### Mean nearest-neighbour distance and density across crystals that contain silicon

UPET calculations at the PET-OMAD-S level gave the mean nearest-neighbour distance and density of the 10 crystals that contain silicon listed here. The mean atomic mass is not a calculated result but follows from the formula.

| crystal | structure | mean nearest-neighbour distance (Å) | mean atomic mass (u) | density (g/cm³) |
|---|---|---|---|---|
| ZnSiBi2 | I-42d | 2.69 | 127.9 | 7.0 |
| PtIrSi2 | P2_1/m | 2.41 | 110.9 | 12.7 |
| ScNbSi2Te8 | Cm | 2.69 | 101.2 | 6.2 |
| AlW2Si3 | P4mm | 2.59 | 79.8 | 9.6 |
| SnGeSiC | P3m1 | 2.09 | 57.9 | 5.2 |
| CdSiN2 | R-3m | 1.80 | 42.1 | 4.5 |
| Si2GeC | P-4m2 | 2.06 | 35.2 | 3.9 |
| HfTiSi2O8 | Immm | 1.83 | 34.2 | 5.9 |
| HfSi3O8 | C2 | 1.65 | 32.6 | 3.0 |
| Si3SnO8 | P2/m | 1.81 | 27.6 | 5.2 |

Where the mean atomic mass is higher, the mean nearest-neighbour distance is mostly larger as well. CdSiN2 runs against this: its mean atomic mass is higher than that of HfTiSi2O8 (42.1 u against 34.2 u), but its mean nearest-neighbour distance is smaller (1.80 Å against 1.83 Å).